# Comparing crystals that contain zinc by minimum direct gaps

Using PySCF and LDA, we calculated the minimum direct gaps for 7 crystals that contain zinc, and the table shows the results. The atomic positions and cell shapes come from an earlier relaxation with PBE. Unlike the other properties, the mean atomic mass needs no calculation beyond simple arithmetic, since it comes straight from the formula.

```
crystal           mean atomic mass (u)  minimum direct gap (eV)
MgZn3S4 (P-43m)                   43.6                      1.9
ZnCd3S4 (P-43m)                   66.4                      0.9
ZnCdSeS (P3m1)                    72.2                      0.8
ZnCdSe2 (P-4m2)                   83.9                      0.4
ZnCd3Se4 (P-43m)                  89.8                      0.3
ZnCdTe2 (P-4m2)                  108.2                      0.6
ZnCd3Te4 (P-43m)                 114.1                      0.5
```

MgZn3S4 has the largest minimum direct gap in the table, at 1.9 eV, and ZnCd3Se4 the smallest, at 0.3 eV. Here minimum direct gap and mean atomic mass pull in opposite directions. Where the minimum direct gap is larger, the mean atomic mass is usually lower. Compare ZnCdTe2 with ZnCdSe2. ZnCdTe2 has a larger minimum direct gap, 0.6 eV against 0.4 eV, and still its mean atomic mass, at 108.2 u, is higher than that of ZnCdSe2, at 83.9 u. The same thing happens with ZnCd3Te4 and ZnCd3Se4. With 0.5 eV, ZnCd3Te4 has the larger minimum direct gap of the two (ZnCd3Se4 has 0.3 eV), and still its mean atomic mass is higher, at 114.1 u against 89.8 u for ZnCd3Se4.